**Calculated lattice parameter c and shear modulus for crystals of space group R32 that contain oxygen**

Calculated lattice parameter c and shear modulus for 13 crystals of space group R32 that contain oxygen are tabulated here. Method: PBEsol, program: VASP 6.6.1.

```
crystal    c (Å)  shear modulus (GPa)
ZnSiO3     12.77                87.36
MgSiO3     12.80               129.10
AlFeO3     13.31               104.47
MgGeO3     13.36               102.99
AlInO3     13.61                90.13
NaLiTa2O6  13.63                84.31
LiTa2AgO6  13.79                72.50
ZnSnO3     14.22                56.45
MgHfO3     14.22                77.70
YGaO3      14.27                63.98
CdSnO3     14.42                48.86
LuYO3      14.86                68.15
YInO3      14.98                59.69
```

Where the shear modulus is higher, the lattice parameter c is smaller in most cases. The comparison between LuYO3 and ZnSnO3 breaks the pattern. The shear modulus is 68.15 GPa for LuYO3 and 56.45 GPa for ZnSnO3, but the lattice parameter c of LuYO3, 14.86 Å, is larger than the 14.22 Å found for ZnSnO3. Averaged over the 3 crystals that contain magnesium, the shear modulus is 103.26 GPa, against 73.59 GPa for the remaining ones.